### Minimum direct gap and ionisation energy for a set of sheets that contain antimony

The table below lists the minimum direct gap and ionisation energy of 10 sheets that contain antimony, all calculated with PBE0@PBE in GPAW. The atomic positions and cell shapes had already been relaxed with PBE+D3(BJ) before the present calculations.

```
crystal	form	minimum direct gap (eV)	ionisation energy (eV)
BiSbBr6	single layer	4.101	7.65
AgSbBr4	2 layers	3.422	7.45
BiSbI6	2 layers	3.404	6.86
Sb2S3	single layer	2.556	6.07
Bi3SbTe6	single layer	2.156	5.79
BiSbTe2S	single layer	2.061	5.64
Sb2Se3	2 layers	1.972	5.60
SbAsTe2S	single layer	1.851	5.33
Sb2Te3	2 layers	1.549	5.08
BiSbTeSe2	parallel, Se over Te	1.483	5.75
```

As a rule, though not always, a crystal with a higher ionisation energy also has a larger minimum direct gap. The trend does not hold for BiSbTeSe2 and Sb2Se3. With 5.75 eV, BiSbTeSe2 has the higher ionisation energy (against 5.60 eV for Sb2Se3), but its minimum direct gap is smaller: 1.483 eV against 1.972 eV. Taking the 5 crystals that contain tellurium as one group and the rest as another, the mean ionisation energy comes to 5.52 eV and 6.73 eV. Of the crystals listed, BiSbBr6 has the highest ionisation energy, 7.65 eV, and Sb2Te3 the lowest, 5.08 eV.